Crystals of space group P4/mmm, densities of states near the Fermi level

For 14 crystals of space group P4/mmm I calculated the densities of states near the Fermi level with rSCAN, using VASP 6.6.1. The results are in the table below. Before these calculations, the structures had been relaxed with PBEsol. I took the mean atomic mass straight from the formula, not from the calculations.

```
crystal,DOS within 0.2 eV of the Fermi level (states/eV per atom),mean atomic mass (u)
ScAlGa2O6,0.538,31
Sc2InBN4,0.110,34
HfSi3N4,0.335,40
TiNiSi2,0.445,41
TiNbN2,0.454,42
Sr2ZrNbO6,0.207,46
HfV3N4,0.790,48
Zr3HfN4,0.300,64
TiNbPb2O6,0.234,65
Mn3Cu5Ag2,0.411,70
NaSn,0.428,71
MgAuPd6,0.949,107
NaPb,0.426,115
ZnAgPt2,0.423,141
```

Density of states near the Fermi level does not follow mean atomic mass in any obvious way in these data. Density of states near the Fermi level ranges from 0.110 states/eV per atom for Sc2InBN4 up to 0.949 states/eV per atom for MgAuPd6.